Below are refractive index at 589 nm and minimum optical phonon frequency of 16 crystals that contain zinc. We calculated them with VASP 6.6.1 at the PBEsol level. The mean atomic mass follows directly from each formula.

```
crystal     structure  mean atomic mass (u)  refractive index at 589 nm  min. optical phonon at Γ (cm⁻¹)
ZnCuO2           P3m1                  40.2                         1.2                               81
ZnCuS2           P3m1                  48.3                         1.3                               72
Zn2SiO4         I-42d                  31.8                         1.9                              102
Mg4ZnSnO6       P-3m1                  31.4                         1.9                              -63
Zn4SiGeO8         I-4                  35.0                         2.0                               90
InGaZnO4          R3m                  44.8                         2.2                               86
ZnSiN2         Pna2_1                  30.4                         2.4                              140
Mg3ZnS4         P-43m                  33.3                         2.4                              105
ZnCN2            R-3m                  26.4                         2.5                              179
Ta2ZnO6      P4_2/mnm                  58.1                         2.6                               40
Mg2Zn3TeS4        R3m                  50.1                         2.8                               23
Zn3Be2TeS4        R3m                  47.0                         2.8                               49
Zn3Cd2TeS4        R3m                  67.7                         3.0                               21
ZnCu2GeSe4      I-42m                  72.6                         3.1                               61
ZnCu2SiSe4      I-42m                  67.1                         3.3                               60
ZnSnP2          I-42d                  61.5                         4.4                               80
```

In this table, mean atomic mass and refractive index at 589 nm tend to rise together. The tendency does not hold for ZnCuS2 compared with ZnCN2. ZnCuS2 has the higher mean atomic mass, 48.3 u against 26.4 u. Its refractive index at 589 nm of 1.3 is still lower than the 2.5 of ZnCN2. Averaged over the 6 crystals that contain oxygen, the refractive index at 589 nm is 2.0. For the rest it is 2.8. ZnSnP2 has the highest refractive index at 589 nm here (4.4). ZnCuO2 has the lowest (1.2). Negative values in the phonon table stand for imaginary frequencies. An imaginary frequency means the structure is not stable in this form.